# Density, mean nearest-neighbour distance and minimum optical phonon frequency in crystals of space group P-3m1

The density, mean nearest-neighbour distance and minimum optical phonon frequency shown here were calculated for 10 crystals of space group P-3m1 with MACE at the MACE-MPA-0 level.

```
crystal,density (g/cm³),mean nearest-neighbour distance (Å),min. optical phonon at Γ (cm⁻¹)
InTl2CuCl6,4.576,2.7030,-64
ZrTi2Pb3Se9,6.210,2.6240,-87
Fe3Co2Pt,10.544,2.4888,119
Ti4In2BO,6.096,2.3564,60
Ba3ZrSn2O9,6.572,2.2654,90
HfTa2C3,13.839,2.2494,101
WMo2N3,11.616,2.1740,68
TiTaC,9.929,2.1550,53
MoTe2O9,4.880,1.9135,-140
Li2AlGaO4,3.394,1.8343,-207
```

No crystal in the table exceeds the minimum optical phonon frequency of Fe3Co2Pt, 119 cm⁻¹, and none falls below that of Li2AlGaO4, -207 cm⁻¹. Crystals with higher minimum optical phonon frequencies mostly have higher densities as well. InTl2CuCl6 and ZrTi2Pb3Se9 go against this. InTl2CuCl6 has the higher minimum optical phonon frequency (-64 cm⁻¹ against -87 cm⁻¹), yet its density, 4.576 g/cm³, is lower than that of ZrTi2Pb3Se9, 6.210 g/cm³. Any negative value among the phonon frequencies marks an imaginary mode, which indicates that the structure is not stable in this arrangement.